The table below gives the density of states near the Fermi level and work function of 6 films with (100) faces that contain silicon, calculated with optB88-vdW in CP2K. Before these calculations, the crystal structures were relaxed with PBEsol.

```
crystal        crystal structure                    film  DOS within 0.2 eV of the Fermi level (states/eV per atom)  work function (eV)
Pt2SiGe(100)                Pmma                   4.9 Å                                                      0.177                 5.1
PtSi(100)                   Pnma                   8.4 Å                                                      0.329                 5.1
Hf2SiGe3(100)                  –  8 Å, Si at the surface                                                      0.704                 4.7
WMoSi4(100)                 C2/m                  11.7 Å                                                      0.364                 4.6
TiSi2(100)                  Cmcm                   3.5 Å                                                      1.154                 4.5
ScSi(100)                   Cmcm                   7.9 Å                                                      0.956                 4.2
```

Where the density of states near the Fermi level is higher, the work function is generally smaller. Compare Hf2SiGe3(100) with WMoSi4(100): the density of states near the Fermi level is 0.704 states/eV per atom for Hf2SiGe3(100) and 0.364 states/eV per atom for WMoSi4(100), so higher for Hf2SiGe3(100), whereas the work function of Hf2SiGe3(100), 4.7 eV, is larger than that of WMoSi4(100), 4.6 eV.